For 8 crystals of space group P-1 that contain nitrogen we calculated the minimum direct gap, mean nearest-neighbour distance, lattice parameter b and lattice parameter c with r2SCAN+D4, using the unnamed plane-wave code, and collected the results in the table below.

| crystal | minimum direct gap (eV) | mean nearest-neighbour distance (Å) | b (Å) | c (Å) |
|---|---|---|---|---|
| HgH4C3NF2 | 2.797 | 1.4298 | 7.20 | 8.5377 |
| HgH4C3NCl2 | 3.071 | 1.4824 | 8.07 | 10.0092 |
| HgH4C3Br2N | 2.951 | 1.5163 | 8.36 | 10.3807 |
| H3Se2C4NO | 0.895 | 1.3199 | 6.04 | 10.6172 |
| H3C4S2NO | 1.370 | 1.2938 | 5.47 | 10.6361 |
| HgH4C3I2N | 2.612 | 1.5586 | 8.50 | 10.9684 |
| HC4BrN | 1.657 | 1.3416 | 6.04 | 11.0428 |
| H6C14SN2OF2 | 0.378 | 1.2372 | 7.90 | 11.5581 |

Across the table, a larger lattice parameter b tends to go with a larger mean nearest-neighbour distance. H6C14SN2OF2 and HC4BrN are an example where the tendency fails: the lattice parameter b of H6C14SN2OF2 is larger (7.90 Å against 6.04 Å), and still its mean nearest-neighbour distance, 1.2372 Å, is smaller than the 1.3416 Å found for HC4BrN. The lattice parameter b ranges from 5.47 Å for H3C4S2NO to 8.50 Å for HgH4C3I2N.